Change in volume per atom and distance to the site's neighbours computed for lead-doped crystals that contain selenium

Listed below are change in volume per atom and distance to the site's neighbours for 10 lead-doped crystals that contain selenium. None of the values is measured, since all come from rev-vdW-DF2 calculations in VASP 6.6.1.

```
crystal,crystal structure,defect,change in volume (%),mean distance to neighbours (Å)
GaIn3Se4,P3m1,"Pb-doped, cell of 32 atoms",2.3,2.8756
Sb4Te3Se3,P-1,"Pb-doped, cell of 30 atoms",0.2,3.1353
GaSe,P-6m2,"Pb-doped, cell of 32 atoms",2.3,2.7774
InGe2SbSe5,P3m1,"Pb-doped, cell of 36 atoms",0.7,2.9946
ScAlSe3,P3m1,"Pb-doped, cell of 35 atoms",3.6,2.8748
GeBi4Se7,P-3m1,"Pb-doped, cell of 36 atoms",-0.7,3.0406
In2TeSe,P6_3mc,"Pb-doped, cell of 32 atoms",0.5,2.9929
Sb2Te2Se,R3m,"Pb-doped, cell of 35 atoms",0.5,3.1375
GeBiSbSe4,R3m,"Pb-doped, cell of 28 atoms",-0.8,3.0070
BiSe,P-3m1,"Pb-doped, cell of 36 atoms",-0.1,3.1294
```

In most cases, a larger distance to the site's neighbours goes with a smaller change in volume per atom. Pb-doped Sb2Te2Se runs against this tendency when compared with Pb-doped GeBiSbSe4. Its distance to the site's neighbours is larger, with 3.1375 Å as opposed to 3.0070 Å. Its change in volume per atom, however, is larger, with 0.5 % as opposed to -0.8 %.

Of the crystals listed, Pb-doped Sb2Te2Se has the largest distance to the site's neighbours, at 3.1375 Å. The smallest distance to the site's neighbours belongs to Pb-doped GaSe, at 2.7774 Å. A mean distance to the site's neighbours of 3.0886 Å is found for the 3 crystals that contain tellurium. The other crystals give a mean of 2.9571 Å.